## Calculated bulk modulus, longitudinal speed of sound and minimum direct gap of crystals that contain lead

Given: the bulk modulus, longitudinal speed of sound and minimum direct gap of 16 crystals that contain lead, as calculated with r2SCAN in the unnamed plane-wave code.

| crystal | bulk modulus (GPa) | longitudinal speed of sound (km/s) | minimum direct gap (eV) |
|---|---|---|---|
| CsRbPb2I6 (Pmn2_1) | 13.0 | 2.049 | 2.894 |
| Pb3Te2S (P-3m1) | 46.5 | 3.236 | 0.976 |
| GaPb2SbO6 (P4/mmm) | 170.2 | 5.656 | 1.481 |
| Pb4Te3Se (R3m) | 35.6 | 2.844 | 0.744 |
| Sr2HfPbO6 (Fm-3m) | 153.1 | 5.886 | 3.254 |
| ZnCdPbO4 (Pmma) | 138.2 | 5.003 | 0.347 |
| SnPb2Se3 (P-3m1) | 51.5 | 3.523 | 0.281 |
| ZrTiPb2O6 (Cm) | 116.9 | 4.669 | 3.210 |
| SrSn2PbO6 (P4/mmm) | 168.8 | 6.205 | 3.148 |
| Cs2GePbI6 (Fm-3m) | 18.5 | 2.591 | 1.151 |
| PbTiO3 (cubic perovskite) | 192.9 | 6.324 | 1.924 |
| TaAlPb2O6 (Fm-3m) | 191.8 | 5.744 | 3.214 |
| SnPb2S3 (P-3m1) | 57.7 | 3.886 | 0.293 |
| HfTiPb2O6 (P4mm) | 121.0 | 4.575 | 3.337 |
| HfTi2Pb3O9 (Cm) | 98.4 | 4.252 | 3.011 |
| SnPb3Se4 (Cmmm) | 51.7 | 3.482 | 0.151 |

Crystals with a higher longitudinal speed of sound mostly have a higher bulk modulus. The tendency does not hold for Sr2HfPbO6 against GaPb2SbO6. With a longitudinal speed of sound of 5.886 km/s against 5.656 km/s, Sr2HfPbO6 still has a bulk modulus of 153.1 GPa, which is lower than the 170.2 GPa of GaPb2SbO6. Of these, PbTiO3 has the highest longitudinal speed of sound (6.324 km/s) and CsRbPb2I6 the lowest longitudinal speed of sound (2.049 km/s).